### Data for elemental crystals: volume per atom and density

Below are 15 elemental crystals with their volume per atom and density. All values are calculated, with RPBE+D4 in VASP.

```
crystal	volume per atom (Å³)	density (g/cm³)
Al (bcc)	15.87	2.82
Si (I4_1/amd)	14.32	3.26
C (diamond)	5.59	3.57
Sn (diamond)	35.30	5.58
Ge (Cmmm)	18.23	6.62
Sb (R-3m)	28.79	7.02
Sb (Pm-3m)	28.20	7.17
Sn (I4_1/amd)	26.92	7.32
Sn (I4/mmm)	26.32	7.49
Sn (bcc)	26.04	7.57
Co (P-3m1)	10.52	9.30
Ag (bcc)	17.06	10.50
Ta (bcc)	18.15	16.55
W (bcc)	15.76	19.37
Os (hcp)	13.95	22.64
```

The density of Os, 22.64 g/cm³, is the highest in the table, and that of Al, 2.82 g/cm³, is the lowest. I see no clear relation between the density and the volume per atom in this table. I computed each density as the mean atomic mass over the volume per atom, taking the mass in u and the volume in Å³ and multiplying the quotient by 1.6605 to obtain g/cm³.